## Computed distance to the site's neighbours and substitution energy for point defects in crystals that contain zirconium

In a series of UPET 0.3.1 calculations with PET-OMat-S, the distance to the site's neighbours and substitution energy were determined for 10 point defects in crystals that contain zirconium, and the table summarizes the outcome.

```
crystal     crystal structure                      defect  mean distance to neighbours (Å)  substitution energy (eV)
ZrHf                  WC type  Sc-doped, cell of 36 atoms                            3.192                    -0.104
ZrPd7As2               I4/mmm  Pt-doped, cell of 30 atoms                            2.854                    -0.333
Zr4Co7Ge6               Im-3m  Hf-doped, cell of 34 atoms                            2.801                     0.108
Zr2Rh                  I4/mcm  Fe-doped, cell of 24 atoms                            2.750                     1.185
ZrTiSi4                  F222  Ta-doped, cell of 36 atoms                            2.721                     0.005
ZrTiPt2Si2             Pmn2_1  Ge-doped, cell of 24 atoms                            2.673                     0.595
ZrSiC2                   P3m1  As-doped, cell of 36 atoms                            2.457                    -1.271
Mg2ZrO4                  Imma  La-doped, cell of 28 atoms                            2.344                     3.736
ZrSi2Ge3N8               Imm2  Ga-doped, cell of 28 atoms                            2.075                     0.694
ZrTi2Pb3O9               P4mm  Li-doped, cell of 30 atoms                            2.038                    -0.440
```

At the upper end of the substitution energy values stands La-doped Mg2ZrO4 with 3.736 eV, and at the lower end stands As-doped ZrSiC2 with -1.271 eV. Comparing the distance to the site's neighbours with the substitution energy, we find no consistent pattern in these data.

Energies of the defects are given for neutral defects and for exchange of atoms with the pure elements.